# Calculated maximum gap near the Fermi level, substitution energy and change in volume per atom for point defects in crystals that contain cadmium

Using VASP and PBEsol, the maximum gap near the Fermi level, substitution energy and change in volume per atom were calculated for 13 point defects in crystals that contain cadmium, as listed in the table below.

| crystal | crystal structure | defect | max. gap near the Fermi level (eV) | substitution energy (eV) | change in volume (%) |
|---|---|---|---|---|---|
| ZrCdN2 | R-3m | C-doped, cell of 28 atoms | 1.525 | 3.3 | 0.482 |
| MgCd2S3 | P3m1 | P-doped, cell of 24 atoms | 1.258 | 3.2 | 0.696 |
| ZnCd3Se2S2 | P3m1 | Ag-doped, cell of 32 atoms | 0.671 | 1.7 | 0.363 |
| Cd5TeSe4 | Imm2 | Ag-doped, cell of 30 atoms | 0.358 | 1.6 | -0.843 |
| CdGeO3 | R-3c | Sb-doped, cell of 40 atoms | 0.714 | 1.4 | 3.528 |
| MgZnCdO3 | P2_1/m | Cu-doped, cell of 24 atoms | 0.494 | 1.3 | -2.165 |
| Cd2SeS | R3m | Br-doped, +0.5% biaxial strain in the (0001) plane, cell of 28 atoms | 0.534 | 0.5 | 1.708 |
| CdS | zinc blende | Cl-doped, cell of 32 atoms | 0.960 | 0.4 | 1.828 |
| Mg4ZnCdO6 | P-3m1 | Li-doped, cell of 48 atoms | 2.209 | 0.4 | -0.556 |
| ZnCd3SeS3 | Pm | Li-doped, cell of 32 atoms | 1.213 | 0.4 | -0.046 |
| Ga2CdGeN4 | I-4 | In-doped, +1.5% biaxial strain in the (001) plane, cell of 32 atoms | 0.712 | 0.2 | 0.712 |
| Cd2SnO4 | Pbam | Ge-doped, cell of 28 atoms | 0.471 | 0.2 | -2.285 |
| MgZn2CdS4 | P3m1 | Al-doped, cell of 32 atoms | 1.916 | 0.2 | -0.315 |

No clear link between the change in volume per atom and the substitution energy shows up in these results.

The defects are neutral, and their energies are for atoms exchanged with the pure elements.